For 12 crystals that contain iron, the band gap and maximum atomic spin moment were computed at the LDA+U level in GPAW and are listed here. The crystal structures had been relaxed with PBE before these calculations. We did not compute the mean atomic mass. It was obtained from the chemical formula.

```
crystal,mean atomic mass (u),band gap (eV),max. spin moment of an atom (μB)
Li4FeCuO4 (P2/m),21.1,0.00,3.476
Al2FeF9 (P-3m1),23.4,3.22,4.277
AlGaFeF9 (P3m1),27.0,3.25,4.269
MgFeO2 (R-3m),28.0,1.53,3.587
Fe2OF3 (Cmcm),30.8,0.00,4.062
Ti2FeRuO6 (R3),34.9,0.54,3.605
NaNb2FeO6 (P4/mmm),36.1,0.00,3.491
LaTiFe2O6 (P3m1),39.4,0.00,3.966
CaTaFePbO6 (F-43m),58.0,1.30,4.167
AlFeBi2O6 (R3),59.7,1.90,4.142
FeRuBi2O6 (R3),67.1,0.00,4.018
LaFeBiO (P4/nmm),104.9,0.00,3.283
```

The largest maximum atomic spin moment in the table was found for Al2FeF9, at 4.277 μB. The smallest maximum atomic spin moment was that of LaFeBiO, at 3.283 μB. In most cases, the crystals with the larger band gap also showed the larger maximum atomic spin moment.

The trend did not hold for MgFeO2 and Fe2OF3: MgFeO2 had the larger band gap (1.53 eV, against 0.00 eV for Fe2OF3), but its maximum atomic spin moment, 3.587 μB, was smaller than that of Fe2OF3, 4.062 μB. Another case that did not fit was Ti2FeRuO6 compared with FeRuBi2O6. With 0.54 eV, Ti2FeRuO6 had the larger band gap of the two (FeRuBi2O6: 0.00 eV). Its maximum atomic spin moment, however, was smaller, with 3.605 μB for Ti2FeRuO6 and 4.018 μB for FeRuBi2O6.